**Calculated density and volume per atom of crystals of three elements**

We calculate the density and volume per atom of 12 crystals of three elements. We use PBE and run the calculations in VASP 6.6.1. The table below shows the results. No calculation gives the mean atomic mass. We take it from the formula.

```
crystal   structure  density (g/cm³)  mean atomic mass (u)  volume per atom (Å³)
Tb3YPb         Cmmm             7.24                   155                  35.5
MgCd3Se4      P-43m             4.83                    85                  29.1
Ge3Te2S      P6/mmm             3.55                    84                  39.4
IrRuSi3      P6_3mc             8.23                    76                  15.2
Ga4BAs3       P-43m             5.03                    64                  21.2
Be3Te2Se       Imm2             4.79                    60                  20.8
WSi4C         F-43m             6.54                    51                  13.0
TaAlO3          P-1             8.20                    51                  10.4
HfSiO4        P-4m2             7.28                    45                  10.3
HfB3N         Pm-3m             7.91                    45                   9.4
Na4IN          P2/m             2.14                    39                  30.2
CsNa4Mg3       Pmmm             1.67                    37                  37.1
```

The table shows a trend. The density is usually lower in crystals whose volume per atom is larger. Be3Te2Se has a volume per atom of 20.8 Å³ and a density of 4.79 g/cm³. Tb3YPb has a larger volume per atom, 35.5 Å³. Its density, 7.24 g/cm³, is nonetheless higher. This pair goes against the trend. Tb3YPb packs its atoms less tightly than Be3Te2Se does, but it is still denser. The reason is mass: 155 u per atom on average for Tb3YPb, 60 u for Be3Te2Se. With density as mass over volume per atom, the heavier atoms win. At the top of the density scale stands IrRuSi3, with 8.23 g/cm³. At the bottom stands CsNa4Mg3, with 1.67 g/cm³.